Minimum direct gap, electron affinity and ionisation energy computed for a set of films that contain tellurium

We calculated minimum direct gap, electron affinity and ionisation energy for 12 films that contain tellurium. All values come from PBE calculations carried out in GPAW 26.7.0. Before these calculations, all structures were relaxed with LDA.

| crystal | crystal structure | film | minimum direct gap (eV) | electron affinity (eV) | ionisation energy (eV) |
|---|---|---|---|---|---|
| ScIn3Te2S2(100) | – | 8 Å, S at the surface | 1.04 | 4.7 | 5.6 |
| GaInTe2(11-20) | R-3m | 4.2 Å | 0.43 | 4.7 | 5.1 |
| ScIn3Te2Se2(100) | – | 8 Å, Se at the surface | 1.02 | 4.5 | 5.4 |
| ScIn3Te4(100) | – | 8 Å, Te at the surface | 0.79 | 4.3 | 4.9 |
| GaIn3Te4(100) | I-42m | 4.1 Å | 0.59 | 4.1 | 4.5 |
| Mg2CdHg2Te3S2(010) | Cm | 8.7 Å | 1.69 | 3.9 | 5.6 |
| ZnCd2Te2Se(010) | Imm2 | 6.5 Å | 1.28 | 3.8 | 5.1 |
| CdTe(10-10) | wurtzite | 7.9 Å | 1.46 | 3.7 | 5.2 |
| SnPbTe2(11-20) | R-3m | 4.5 Å | 0.90 | 3.6 | 4.4 |
| Bi2TeO2(100) | I4/mmm | 7.9 Å | 1.14 | 3.5 | 4.1 |
| MgCdTe2(11-20) | P3m1 | 9.1 Å | 2.19 | 3.4 | 5.6 |
| HgZnTe2(11-20) | R3m | 4.4 Å | 1.96 | 3.2 | 5.0 |

Among the 5 crystals that contain indium, the electron affinity averages 4.5 eV. For the remaining crystals, the average is 3.6 eV. In most pairs of crystals, the one with the larger minimum direct gap has the smaller electron affinity. The tendency does not hold for ScIn3Te2S2(100) and GaIn3Te4(100). Although the minimum direct gap of ScIn3Te2S2(100) is larger (1.04 eV compared with 0.59 eV), its electron affinity of 4.7 eV is larger than the 4.1 eV of GaIn3Te4(100). The same kind of deviation appears for Mg2CdHg2Te3S2(010) and SnPbTe2(11-20). With 1.69 eV, Mg2CdHg2Te3S2(010) has the larger minimum direct gap of the two (against 0.90 eV for SnPbTe2(11-20)), and yet its electron affinity of 3.9 eV is larger than the value of 3.6 eV for SnPbTe2(11-20).